# Computed Poisson's ratio, density and mean nearest-neighbour distance of crystals of three elements

Here we have 17 crystals of three elements. Their Poisson's ratio, density and mean nearest-neighbour distance were computed with GFN1-xTB, using tblite 0.8.0.

| crystal | Poisson's ratio | density (g/cm³) | mean nearest-neighbour distance (Å) |
|---|---|---|---|
| Ga3InAs4 (Pm-3m) | 0.351 | 6.80 | 2.67 |
| In2AsP (C2) | 0.358 | 5.11 | 2.59 |
| Cu3AuCl4 (I4/mmm) | 0.410 | 6.05 | 2.55 |
| Al3AsP2 (P-3m1) | 0.303 | 3.55 | 2.55 |
| Al2AsP (P-3m1) | 0.362 | 3.89 | 2.55 |
| Si3Ge2Sn (P3m1) | 0.325 | 4.00 | 2.46 |
| Si7GeSn2 (Imm2) | 0.309 | 3.51 | 2.45 |
| NbMoS4 (R3m) | 0.335 | 5.23 | 2.45 |
| GaAlAs2 (P-4m2) | 0.296 | 4.49 | 2.44 |
| NbW3S8 (P-6m2) | 0.301 | 7.36 | 2.42 |
| Al4As3P (P-4m2) | 0.309 | 3.50 | 2.40 |
| Al2AsP (R3m) | 0.293 | 3.10 | 2.39 |
| Al2AsP (P2_13) | 0.271 | 3.41 | 2.37 |
| Ti3CN2 (Immm) | 0.294 | 5.40 | 2.11 |
| Si9SnC2 (P3) | 0.299 | 3.01 | 2.06 |
| Si4PbC5 (Cm) | 0.236 | 5.17 | 1.95 |
| HfSi4C5 (Cm) | 0.288 | 4.79 | 1.94 |

The mean nearest-neighbour distance and the Poisson's ratio move in the same direction for most of these crystals, with a larger mean nearest-neighbour distance generally meaning a higher Poisson's ratio. Look at Al3AsP2 and NbMoS4 to see that the rule is not strict: Al3AsP2 has a larger mean nearest-neighbour distance (2.55 Å against 2.45 Å), but a lower Poisson's ratio (0.303 against 0.335). The highest Poisson's ratio in the table belongs to Cu3AuCl4 (0.410), the lowest to Si4PbC5 (0.236).